## Table of band gap, effective hole mass and effective electron mass for crystals that contain oxygen

For 6 crystals that contain oxygen I calculated the band gap, effective hole mass and effective electron mass with PW91, using GPAW 26.7.0. The results are in the table below. Structure relaxation was done earlier with PBE, and I kept those structures here. The mean atomic mass needs no calculation and follows directly from each formula.

| crystal | band gap (eV) | hole mass (mₑ) | mean atomic mass (u) | electron mass (mₑ) |
|---|---|---|---|---|
| ZnPdPb2O6 (R3) | 0.395 | 1.483 | 68.22 | 1.501 |
| KLaHf2O6 (Amm2) | 3.546 | 1.401 | 63.10 | 0.787 |
| VGaO4 (Cmmm) | 0.334 | 1.956 | 30.78 | 0.690 |
| ZrGeO3 (Amm2) | 2.533 | 0.870 | 42.37 | 0.604 |
| HfGeO3 (Amm2) | 2.535 | 0.853 | 59.82 | 0.578 |
| YAlO3 (cubic perovskite) | 2.878 | 0.756 | 32.78 | 0.471 |

Band gap ranges from 0.334 eV for VGaO4 up to 3.546 eV for KLaHf2O6. On the whole, effective hole mass falls as band gap rises in this table, with some exceptions. One exception is KLaHf2O6: its band gap is larger than that of HfGeO3 (3.546 eV against 2.535 eV), yet its effective hole mass is larger (1.401 mₑ against 0.853 mₑ).